Mean nearest-neighbour distance, density and formation energy of crystals of space group Imm2

The entries in the table are the mean nearest-neighbour distance, density and formation energy of 15 crystals of space group Imm2, computed with r2SCAN in the unnamed plane-wave code. The column with the mean atomic mass is taken from the formula of each crystal rather than computed.

```
crystal       mean nearest-neighbour distance (Å)  density (g/cm³)  formation energy (eV/atom)  mean atomic mass (u)
VIr4W3                                       2.63           19.300                       −0.25                171.42
HfTiNbN3                                     2.17            9.356                       −1.66                 60.21
Hf2Ti2NbC2N3                                 2.19            9.295                       −1.50                 61.17
Hf2Ti2NbC5                                   2.23            8.870                       −1.00                 60.57
BaSrHf2O6                                    2.19            7.955                       −3.64                 67.79
SrHfGa2O6                                    2.00            7.451                       −2.71                 50.16
La3Lu                                        3.59            6.867                        0.04                147.93
GeSn2Pb2                                     2.80            6.812                        0.15                144.89
CoNiIrSi6                                    2.32            6.541                       −0.46                 53.15
ZrTiVN3                                      2.11            6.322                       −1.62                 38.68
Ba3In2Te3O3                                  2.53            5.515                       −1.60                 97.49
CuSiO3                                       1.81            5.390                       −1.87                 27.93
AlIn2Sb2As                                   2.62            5.188                       −0.30                 95.84
MgZn2O3                                      1.97            4.764                       −2.03                 33.84
CsRbO2                                       2.19            4.276                       −1.13                 62.59
```

Of the crystals listed, GeSn2Pb2 has the highest formation energy, 0.15 eV/atom, and BaSrHf2O6 the lowest, −3.64 eV/atom. The mean nearest-neighbour distance and the formation energy go roughly hand in hand: a larger mean nearest-neighbour distance usually comes with a higher formation energy. An exception is found in BaSrHf2O6 and ZrTiVN3, where the crystal with the larger mean nearest-neighbour distance, BaSrHf2O6 (2.19 Å against 2.11 Å), has the lower formation energy, −3.64 eV/atom against −1.62 eV/atom. With 2.23 Å and 2.19 Å, Hf2Ti2NbC5 and BaSrHf2O6 are close in mean nearest-neighbour distance, yet their formation energy is −1.00 eV/atom and −3.64 eV/atom respectively. Among the entries, 6 crystals contain oxygen. Their formation energy averages −2.16 eV/atom, while the others average −0.73 eV/atom.